**Table of transverse speed of sound, formation energy, volume per atom and longitudinal speed of sound for crystals of space group Pmmm**

For 10 crystals of space group Pmmm, the transverse speed of sound, formation energy, volume per atom and longitudinal speed of sound were calculated with PBEsol, using VASP, and are collected in the following table.

<table>
<tr><th>crystal</th><th>transverse speed of sound (km/s)</th><th>formation energy (eV/atom)</th><th>volume per atom (Å³)</th><th>longitudinal speed of sound (km/s)</th></tr>
<tr><td>Pb4Te3Se</td><td>1.8</td><td>-0.4021</td><td>32.21</td><td>3.17</td></tr>
<tr><td>Mg3PtTe2Se2</td><td>2.2</td><td>-0.6496</td><td>22.34</td><td>4.09</td></tr>
<tr><td>Ta3Al5</td><td>3.0</td><td>-0.2206</td><td>16.00</td><td>5.37</td></tr>
<tr><td>ZrTiSi2</td><td>3.1</td><td>-0.6005</td><td>15.82</td><td>6.25</td></tr>
<tr><td>Ta2AlCu</td><td>2.4</td><td>-0.0595</td><td>15.48</td><td>4.77</td></tr>
<tr><td>PdIr</td><td>2.7</td><td>0.0524</td><td>14.25</td><td>5.14</td></tr>
<tr><td>TiPdSi2</td><td>2.0</td><td>-0.6087</td><td>13.83</td><td>5.60</td></tr>
<tr><td>Sc3InN4</td><td>5.0</td><td>-1.4953</td><td>11.55</td><td>8.39</td></tr>
<tr><td>Sc3GaN4</td><td>5.3</td><td>-1.5692</td><td>10.81</td><td>8.95</td></tr>
<tr><td>Sc3AlN4</td><td>6.2</td><td>-1.8305</td><td>10.55</td><td>10.11</td></tr>
</table>

A tendency can be seen for the transverse speed of sound to be higher where the longitudinal speed of sound is higher. Against this tendency, TiPdSi2 has a higher longitudinal speed of sound than Ta2AlCu (5.60 km/s against 4.77 km/s) and still a lower transverse speed of sound (2.0 km/s against 2.4 km/s).